Crystals that contain hafnium and their mean nearest-neighbour distance, elastic constant C44 and longitudinal speed of sound

The numbers below are calculated, not measured. They give mean nearest-neighbour distance, elastic constant C44 and longitudinal speed of sound for 11 crystals that contain hafnium, from SevenNet-l3i5 runs in SevenNet 0.13.0.

```
crystal            mean nearest-neighbour distance (Å)  C44 (GPa)  longitudinal speed of sound (km/s)
HfSi4C5 (I-4)                                   1.9134        124                                 7.8
HfCr2CN2 (I4/mmm)                               2.0784        107                                 7.2
HfTi4CrN6 (P3m1)                                2.1186         76                                 6.9
Hf2Cr3CN4 (R-3m)                                2.1472        110                                 6.6
HfVN2 (P-6m2)                                   2.1499        102                                 6.5
HfWCN (P4/mmm)                                  2.1605         48                                 5.3
Hf2NbMoN4 (I-4m2)                               2.2087         32                                 5.8
Hf4CrN5 (I4/m)                                  2.2354         75                                 5.4
ZrHfN2 (P4/mmm)                                 2.2858         94                                 6.3
HfTiBr6 (Fm-3m)                                 2.6226         10                                 3.8
Hf5Se4 (I4/m)                                   2.7589         42                                 3.5
```

HfSi4C5 has the highest elastic constant C44, at 124 GPa. HfTiBr6 has the lowest, at 10 GPa. There is a rough trend. A higher elastic constant C44 mostly comes with a higher longitudinal speed of sound.

HfVN2 and HfTi4CrN6 go against this. HfVN2 has the higher elastic constant C44 of the two (102 GPa against 76 GPa), but its longitudinal speed of sound is lower: 6.5 km/s against 6.9 km/s. Another case is HfWCN against Hf2NbMoN4. With 48 GPa against 32 GPa, HfWCN has the higher elastic constant C44. Even so, its longitudinal speed of sound is lower: 5.3 km/s for HfWCN and 5.8 km/s for Hf2NbMoN4. I split the table. The 4 crystals that contain carbon average 97 GPa in elastic constant C44. The remaining ones average 62 GPa. Keep in mind that some of these crystals exist only on paper. The calculations do not tell us whether all of them can be made.